For this part of the work we calculated the band gaps of 10 crystals of three elements, using HSE06 as implemented in VASP, and the results are collected in the table below. The geometries entering these calculations come from an earlier relaxation with PBE. We list the mean atomic mass only for reference, since it follows from the chemical formula and not from the calculations.

```
crystal           mean atomic mass (u)  band gap (eV)
Ba3SiSe (Pm-3m)                    104            0.0
Hg2TeS (P3m1)                      140            0.0
TlSbTe2 (R-3m)                     145            0.4
Cd3HgSe4 (P-43m)                   107            1.0
Al3GaSb4 (P-43m)                    80            1.1
K2LiP (Cmcm)                        29            1.5
Y2MgTe4 (P-6m2)                    102            1.7
NaRhO2 (R-3m)                       39            3.1
BaCO3 (R3m)                         39            6.1
TlClO4 (F-43m)                      51            6.3
```

For the rest of the table the mean band gap is 0.8 eV, whereas for the 3 crystals that contain oxygen it is 5.2 eV. The table suggests that a higher mean atomic mass goes, more often than not, with a smaller band gap. Against this trend, TlClO4 combines a higher mean atomic mass than K2LiP (51 u versus 29 u) with a band gap that is larger (6.3 eV versus 1.5 eV).